**Crystals of space group R3m compared by transverse speed of sound, elastic constant C13 and maximum zone-centre phonon frequency without LO shift**

Each row gives one of 8 crystals of space group R3m. The columns hold the transverse speed of sound, elastic constant C13 and maximum zone-centre phonon frequency without LO shift, as calculated with SevenNet-0 in SevenNet 0.13.0.

| crystal | transverse speed of sound (km/s) | C13 (GPa) | max. phonon at Γ, no LO shift (cm⁻¹) |
|---|---|---|---|
| Al5SbAs2P2 | 3.1 | 43.9 | 398.3 |
| Ti2FeCoSb2 | 2.3 | 90.0 | 215.0 |
| SrEuNF | 2.3 | 35.4 | 369.6 |
| Si7GeC8 | 5.7 | 94.7 | 839.1 |
| CaZnFe4O8 | 3.4 | 86.7 | 634.1 |
| HfTiC2 | 2.1 | 144.1 | 609.7 |
| MgSnAs2 | 1.7 | 23.9 | 272.5 |
| AlInBiSb | 1.4 | 25.9 | 253.6 |

- Sorting by maximum zone-centre phonon frequency without LO shift roughly sorts by transverse speed of sound in the same direction. The match is not exact.
- Compare MgSnAs2 with Ti2FeCoSb2. The maximum zone-centre phonon frequency without LO shift of MgSnAs2 is higher, at 272.5 cm⁻¹ versus 215.0 cm⁻¹. Its transverse speed of sound, at 1.7 km/s versus 2.3 km/s, is lower all the same.
- Averaged over the 3 crystals that contain antimony, the maximum zone-centre phonon frequency without LO shift is 289.0 cm⁻¹. Averaged over all others, it is 545.0 cm⁻¹.
- The maximum zone-centre phonon frequency without LO shift is highest for Si7GeC8, with 839.1 cm⁻¹. It is lowest for Ti2FeCoSb2, with 215.0 cm⁻¹.